### Calculated maximum zone-centre phonon frequency without LO shift, minimum optical phonon frequency, volume per atom and band gap of crystals of space group R3 that contain tin

This table gives calculated maximum zone-centre phonon frequency without LO shift, minimum optical phonon frequency, volume per atom and band gap for 9 crystals of space group R3 that contain tin. The calculations used PBE and were run in VASP 6.6.1.

| crystal | max. phonon at Γ, no LO shift (cm⁻¹) | min. optical phonon at Γ (cm⁻¹) | volume per atom (Å³) | band gap (eV) |
|---|---|---|---|---|
| Fe2SnPbO6 | 586 | 87.5 | 12.39 | 0.45 |
| Si7Sn | 459 | 93.5 | 19.89 | 0.00 |
| Ru4SiSn3 | 344 | 97.0 | 16.60 | 0.00 |
| MgCdSn2O6 | 589 | 111.0 | 12.58 | 1.60 |
| Si5GeSnC5 | 772 | 139.7 | 12.88 | 1.60 |
| Li2MoSnO6 | 800 | 149.7 | 10.71 | 2.12 |
| Mg2TiSnO6 | 654 | 170.4 | 11.11 | 3.05 |
| Li2SnTeO6 | 721 | 181.1 | 10.76 | 1.77 |
| Mg2SiSnO6 | 675 | 188.7 | 10.29 | 3.38 |

Of all entries, Si7Sn has the largest volume per atom (19.89 Å³) and Mg2SiSnO6 the smallest volume per atom (10.29 Å³). As a rule, a larger volume per atom comes with a smaller band gap here, with some exceptions.

Compare Si5GeSnC5 and Fe2SnPbO6. The volume per atom is 12.88 Å³ for Si5GeSnC5 and 12.39 Å³ for Fe2SnPbO6, so Si5GeSnC5 has the larger volume per atom. Still, its band gap of 1.60 eV is larger than the 0.45 eV of Fe2SnPbO6. In the table, 6 crystals contain oxygen. Their mean volume per atom is 11.31 Å³, compared with 16.46 Å³ for the rest.